The band gaps of 17 crystals of four elements were obtained from PBE0 calculations performed with the unnamed code and are collected in the table. The crystal structures had been relaxed beforehand with PBE. The mean atomic mass is not a result of the calculations but follows directly from the chemical formula.

| crystal | structure | band gap (eV) | mean atomic mass (u) |
|---|---|---|---|
| HfTi2Pb3O9 | P4/mmm | 3.612 | 69 |
| Al2Ga3SbAs4 | Imm2 | 1.786 | 68 |
| TiSnPb2O6 | P4/mmm | 3.792 | 68 |
| La4MgS6O | P6_3mc | 4.582 | 66 |
| ZnInTlO4 | R3m | 1.836 | 64 |
| Ta2NbBiO10 | Amm2 | 3.309 | 59 |
| ZnGaTlO4 | R3m | 2.429 | 58 |
| ScZnTlO4 | R3m | 2.844 | 54 |
| ZnAlTlO4 | R3m | 2.948 | 52 |
| Ce2SiSnO8 | I-4m2 | 3.666 | 46 |
| AlInCdO4 | R3m | 3.061 | 45 |
| Lu2Si3N4O3 | P-42_1m | 4.602 | 45 |
| ScAlIn2N4 | Pmmm | 2.583 | 45 |
| AlGaCu2S4 | I-4 | 3.095 | 44 |
| TiZn2SnO6 | C2/m | 4.618 | 39 |
| Ca4NbPS8 | C2/m | 0.000 | 39 |
| Mg2SiSnO6 | R3 | 5.840 | 29 |

Of all entries, Mg2SiSnO6 has the largest band gap and Ca4NbPS8 the smallest, with 5.840 eV and 0.000 eV respectively. No clear relation between the band gap and the mean atomic mass is apparent in this table.

A mean band gap of 4.703 eV is obtained for the 3 crystals that contain silicon, compared with 2.893 eV for the rest. A pair with closely matching band gaps is formed by La4MgS6O (4.582 eV) and Lu2Si3N4O3 (4.602 eV). Their mean atomic masses are nevertheless clearly apart, at 66 u and 45 u. Descending one group in the series ZnAlTlO4 2.948 eV, ZnGaTlO4 2.429 eV, ZnInTlO4 1.836 eV, with all other elements unchanged, leads to a lower band gap at each step.